### Outward shift of the neighbours and maximum shift of a host atom for point defects in crystals that contain tantalum

The table lists 13 point defects in crystals that contain tantalum. For each, it gives the outward shift of the neighbours and maximum shift of a host atom. The values were calculated with PBE in the unnamed code.

```
crystal       crystal structure                                      defect  mean outward shift of neighbours (Å)  max. shift of a host atom (Å)
LaScTa2O8                    Cm   O vacancy (site 4 of 8), cell of 23 atoms                                 −0.24                            0.4
Ti3Ta3Cu2Ru4              P-3m1  Ru vacancy (8-fold site), cell of 35 atoms                                 −0.11                            0.2
Ta2SiGe                    Imm2                Ta vacancy, cell of 31 atoms                                 −0.08                            0.2
TiTaNb3Ru5                   Pm  Ru vacancy (site 4 of 5), cell of 29 atoms                                 −0.01                            0.4
TaW2N3                    P-6m2          Ta-on-W antisite, cell of 24 atoms                                  0.00                            0.0
TaW2                       Fmmm          Ta-on-W antisite, cell of 36 atoms                                  0.01                            0.0
Ta2O2F3                    C2/c   F vacancy (site 1 of 2), cell of 27 atoms                                  0.02                            0.1
Ta3Ge                     Pm-3n         Ge-on-Ta antisite, cell of 32 atoms                                  0.04                            0.1
Ta2Nb3N5                  P-6m2  Nb vacancy (site 1 of 2), cell of 39 atoms                                  0.08                            0.2
Ba2ScTaO6                P4/mmm  O vacancy (next to 2 Sc), cell of 29 atoms                                  0.09                            0.2
LiTaO3                      R3c         Li-on-Ta antisite, cell of 40 atoms                                  0.10                            0.3
KTaO3          cubic perovskite                Ta vacancy, cell of 39 atoms                                  0.11                            0.1
TaWO4                   P-42_1m                 W vacancy, cell of 23 atoms                                  0.19                            0.3
```

The W vacancy in TaWO4 had the largest outward shift of the neighbours in the table, 0.19 Å. The O vacancy in LaScTa2O8 had the smallest, −0.24 Å. No clear pattern connected outward shift of the neighbours with maximum shift of a host atom among these crystals.